Calculated density of states near the Fermi level and work function of films with (110) faces

Using vdW-DF-cx in SIESTA, we calculate the density of states near the Fermi level and work function for each of 10 films with (110) faces. The table shows the values. We relax the crystal structures with PBEsol before these calculations.

```
crystal            crystal structure                     film  DOS within 0.2 eV of the Fermi level (states/eV per atom)  work function (eV)
Zn2NiPt(110)                    Pmmm                    8.6 Å                                                      0.384                4.56
CoRuSi2(110)                  P4/mmm                    8.1 Å                                                      0.392                4.74
Al6Rh5Ru5Si4(110)                  –  10 Å, Si at the surface                                                      0.446                4.93
Nb4CrN5(110)                  I4/mmm                    8.6 Å                                                      0.459                3.16
BeNi(110)                  CsCl type                    7.3 Å                                                      0.475                5.17
TiAlCo2(110)                  P4/mmm                    6.2 Å                                                      0.578                4.41
Al2FeIr(110)                 Heusler                    8.3 Å                                                      0.900                4.72
InCo(110)                  CsCl type                    8.7 Å                                                      1.077                4.46
VIr(110)                      P4/mmm                    5.8 Å                                                      1.227                4.62
MnAlFe2(110)                 Heusler                    6.0 Å                                                      1.653                4.69
```

Sorting by work function leaves the density of states near the Fermi level without a clear pattern. With almost equal work function, 4.74 eV for CoRuSi2(110) and 4.72 eV for Al2FeIr(110), the two crystals still differ clearly in density of states near the Fermi level (0.392 states/eV per atom and 0.900 states/eV per atom). The work function ranges from 3.16 eV for Nb4CrN5(110) to 5.17 eV for BeNi(110).